## Calculated mean nearest-neighbour distance, formation energy and effective hole mass for crystals that contain beryllium

The following table gives the mean nearest-neighbour distance, formation energy and effective hole mass of 7 crystals that contain beryllium. The values are results of WC calculations carried out in GPAW. The calculations cannot tell whether each of these crystals can be made, and a number of them are purely hypothetical.

\begin{tabular}{lrrrr}
\hline
crystal & structure & mean nearest-neighbour distance (Å) & formation energy (eV/atom) & hole mass (mₑ) \\
\hline
BeCd2HgSe4 & Pmm2 & 2.4385 & -0.498 & 0.15 \\
BeCdSi2As4 & I-4 & 2.3468 & -0.117 & 0.19 \\
Be3CdSe3S & R3m & 2.2386 & -0.732 & 0.46 \\
BeCd2HgTe4 & Pmm2 & 2.6250 & -0.288 & 0.16 \\
Be2GeSnAs4 & I-4 & 2.3192 & -0.162 & 0.16 \\
ZnBeS2 & P3m1 & 2.1593 & -0.930 & 0.54 \\
Be2C & antifluorite & 1.8771 & -0.259 & 0.30 \\
\hline
\end{tabular}

The largest effective hole mass belongs to ZnBeS2 (0.54 mₑ) and the smallest to BeCd2HgSe4 (0.15 mₑ). Sorting the table by effective hole mass shows the mean nearest-neighbour distance decreasing for the most part. A departure from this is found for BeCdSi2As4 and Be2GeSnAs4. Although the effective hole mass of BeCdSi2As4 is larger (0.19 mₑ versus 0.16 mₑ), its mean nearest-neighbour distance is larger (2.3468 Å versus 2.3192 Å).